The table holds 7 films with (11-20) faces with their surface energy and mean nearest-neighbour distance, all calculated with SevenNet-0 using SevenNet.

```
crystal          crystal structure   film  surface energy (J/m²)  mean nearest-neighbour distance (Å)
Zn2SeS(11-20)                  R3m  7.8 Å                   0.37                                 2.34
AuPt(11-20)                   R-3m  7.0 Å                   1.42                                 2.74
MgZnO2(11-20)                  R3m  4.9 Å                   1.15                                 1.91
Si2GeC(11-20)                 P3m1  3.5 Å                   0.85                                 1.96
TaNbC2(11-20)                P-6m2  7.4 Å                   2.04                                 2.08
ScN(11-20)                P6_3/mmc  9.2 Å                   1.21                                 2.07
Ga5SbAs4(11-20)                R3m  4.1 Å                   0.37                                 2.47
```

In these crystals the surface energy and the mean nearest-neighbour distance look unrelated.